# Poisson's ratio and formation energy for a set of crystals of space group C2/m

For 8 crystals of space group C2/m, the Poisson's ratio and formation energy below were computed with MACE-MPA-0 using MACE 0.3.16.

| crystal | Poisson's ratio | formation energy (eV/atom) |
|---|---|---|
| Ba4TaGaO8 | 0.28 | -2.8217 |
| Ba2RuSnO6 | 0.29 | -1.9635 |
| Sc2C3N6 | 0.34 | -0.7387 |
| Ta2Nb3C5 | 0.27 | -0.5866 |
| CoNi4Si10 | 0.35 | -0.3948 |
| CuAu2Sn3 | 0.38 | -0.1340 |
| BaZrAl8 | 0.32 | -0.1314 |
| Al4Cu | 0.39 | -0.0291 |

At the extremes of formation energy stand Al4Cu with -0.0291 eV/atom and Ba4TaGaO8 with -2.8217 eV/atom. Crystals with a higher formation energy mostly have a higher Poisson's ratio as well. The trend fails for Ta2Nb3C5 against Ba2RuSnO6. With the higher formation energy (-0.5866 eV/atom against -1.9635 eV/atom), Ta2Nb3C5 has the lower Poisson's ratio (0.27 against 0.29). BaZrAl8 and CoNi4Si10 form one more exception, as BaZrAl8 has the higher formation energy of the two (-0.1314 eV/atom and -0.3948 eV/atom) but a lower Poisson's ratio (0.32 and 0.35). Averaged over the 3 crystals that contain barium, the formation energy is -1.6389 eV/atom, against -0.3766 eV/atom for the remainder.